Computed electronic permittivity and maximum zone-centre phonon frequency without LO shift for crystals of space group P-3m1 that contain oxygen

We calculated the electronic permittivity and maximum zone-centre phonon frequency without LO shift of 9 crystals of space group P-3m1 that contain oxygen using LDA as implemented in VASP, and the results are collected in the following table.

\begin{tabular}{lrr}
\hline
crystal & electronic relative permittivity & max. phonon at Γ, no LO shift (cm⁻¹) \\
\hline
ScAlCu2O4 & 5.90 & 788.5 \\
ScGaCu2O4 & 6.05 & 773.3 \\
Mg5ZnO6 & 3.35 & 697.4 \\
Mg2ZnO3 & 3.62 & 634.2 \\
Ca2MgO3 & 3.75 & 574.2 \\
Ca5ZnO6 & 4.09 & 571.1 \\
Ca2ZnO3 & 4.29 & 534.9 \\
Y2O3 & 4.51 & 521.0 \\
Ca2CdO3 & 4.39 & 506.4 \\
\hline
\end{tabular}

Among the crystals in the table, ScAlCu2O4 has the highest maximum zone-centre phonon frequency without LO shift (788.5 cm⁻¹), whereas Ca2CdO3 has the lowest (506.4 cm⁻¹). Within this table, the maximum zone-centre phonon frequency without LO shift and the electronic permittivity show no clear relation to each other. For the 4 crystals that contain calcium, the mean maximum zone-centre phonon frequency without LO shift amounts to 546.6 cm⁻¹, whereas the other crystals have a mean of 682.9 cm⁻¹.